# Maximum shift of a host atom, defect formation energy and maximum atomic spin moment of point defects in crystals that contain aluminium from calculation

Calculated maximum shift of a host atom, defect formation energy and maximum atomic spin moment of 9 point defects in crystals that contain aluminium are collected in the table. All values were obtained with PBEsol in Quantum ESPRESSO 7.5.

| crystal | crystal structure | defect | max. shift of a host atom (Å) | defect formation energy (eV) | max. spin moment of an atom (μB) |
|---|---|---|---|---|---|
| Al3Ga2InN6 | Cm | Al vacancy (site 2 of 3), cell of 35 atoms | 0.31 | 9.30 | 0.5 |
| Al5BN6 | R3 | B interstitial, cell of 49 atoms | 0.82 | 4.78 | 0.1 |
| GaAlN2 | P-4m2 | N vacancy, cell of 31 atoms | 0.10 | 4.77 | 0.1 |
| AlF3 | R-3c | Al vacancy, cell of 31 atoms | 0.26 | 3.85 | 0.4 |
| Al2FeB6 | C2/m | B vacancy (site 1 of 3), cell of 26 atoms | 0.17 | 2.07 | 1.8 |
| Al4Co3Ir | P4/mmm | Ir vacancy, cell of 31 atoms | 0.11 | 2.00 | 0.0 |
| VAlFeCo | F-43m | Co vacancy, cell of 31 atoms | 0.09 | 1.10 | 0.6 |
| Al2InN3 | P3m1 | N vacancy (site 3 of 6), cell of 35 atoms | 0.18 | 0.74 | 0.1 |
| CrAlFe2 | Heusler | Cr-on-Fe antisite, cell of 32 atoms | 0.05 | 0.24 | 0.0 |

The largest maximum shift of a host atom in the set belongs to the B interstitial in Al5BN6, at 0.82 Å, while the Cr-on-Fe antisite in CrAlFe2 has the smallest maximum shift of a host atom, at 0.05 Å. The defect formation energy mostly increases together with the maximum shift of a host atom.

The N vacancy in Al2InN3 departs from this trend. Its maximum shift of a host atom is larger than that of the N vacancy in GaAlN2 (0.18 Å against 0.10 Å), yet its defect formation energy is lower (0.74 eV against 4.77 eV). The 4 crystals that contain nitrogen have a mean maximum shift of a host atom of 0.35 Å, compared with 0.14 Å for the others. Each defect is neutral, and its energy refers to exchange of atoms with the pure elements.